Results for films with (11-20) faces: ionisation energy, electron affinity, mean nearest-neighbour distance and surface energy

The table lists ionisation energy, electron affinity, mean nearest-neighbour distance and surface energy for 11 films with (11-20) faces, calculated with optB88-vdW in CP2K.

| crystal | crystal structure | film | ionisation energy (eV) | electron affinity (eV) | mean nearest-neighbour distance (Å) | surface energy (J/m²) |
|---|---|---|---|---|---|---|
| Li2ClF(11-20) | P3m1 | 7.1 Å | 7.4 | 1.9 | 1.96 | 0.21 |
| RbLaS2(11-20) | R-3m | 8.5 Å | 4.4 | 2.0 | 2.91 | 0.77 |
| Hf2CN4(11-20) | P-3m1 | 7.0 Å | 5.3 | 3.2 | 1.69 | 1.62 |
| SnPbSe2(11-20) | R-3m | 4.3 Å | 4.8 | 3.5 | 2.83 | 0.31 |
| ZnCdTeSe(11-20) | R3m | 4.3 Å | 5.7 | 3.6 | 2.54 | 0.34 |
| AlInSbN(11-20) | P3m1 | 3.9 Å | 5.2 | 3.8 | 2.08 | 0.30 |
| InAlSb2(11-20) | P3m1 | 8.9 Å | 5.0 | 3.9 | 2.74 | 0.47 |
| CdTe(11-20) | wurtzite | 9.2 Å | 5.6 | 4.0 | 2.84 | 0.29 |
| ZnSiN2(11-20) | P3m1 | 6.1 Å | 5.6 | 4.4 | 1.76 | 1.23 |
| Si2GeC(11-20) | P6_3mc | 3.4 Å | 4.5 | 4.4 | 1.94 | 0.42 |
| AlGaAsN(11-20) | P3m1 | 7.1 Å | 5.2 | 4.8 | 2.01 | 0.30 |

AlGaAsN(11-20) has the largest electron affinity (4.8 eV), Li2ClF(11-20) the smallest (1.9 eV). Across these entries the mean nearest-neighbour distance and the electron affinity vary without a clear pattern between them. With almost equal mean nearest-neighbour distance, 1.96 Å for Li2ClF(11-20) and 1.94 Å for Si2GeC(11-20), the two still differ clearly in electron affinity, at 1.9 eV and 4.4 eV.